# Calculated values of maximum atomic spin moment and density across crystals of four elements

For 7 crystals of four elements, we calculated the maximum atomic spin moment and density with PBEsol, using GPAW, and the results are collected in the table below. It should be kept in mind that the calculations say nothing about whether each of these crystals can actually be made, and some are known only on paper.

| crystal | max. spin moment of an atom (μB) | density (g/cm³) |
|---|---|---|
| Ba2VSiS6 (P-3m1) | 0.978 | 4.3 |
| VInTl2F6 (Fm-3m) | 1.787 | 6.5 |
| Cr4AlCuS8 (F-43m) | 2.678 | 3.9 |
| NbVCo3Cu3 (P-4m2) | 0.821 | 9.0 |
| TiAlCoRh (Pmmm) | 0.587 | 7.5 |
| LiFe6Ge3Sn (R3m) | 1.720 | 7.9 |
| KNaMnF4 (I4mm) | 4.438 | 3.0 |

Among these crystals, NbVCo3Cu3 has the highest density at 9.0 g/cm³, while KNaMnF4 has the lowest at 3.0 g/cm³. The maximum atomic spin moment and the density largely run against each other, so a larger maximum atomic spin moment mostly comes with a lower density. The trend does not hold for VInTl2F6 and Ba2VSiS6. Although the maximum atomic spin moment of VInTl2F6, 1.787 μB, is larger than that of Ba2VSiS6, 0.978 μB, its density is higher, at 6.5 g/cm³ against 4.3 g/cm³.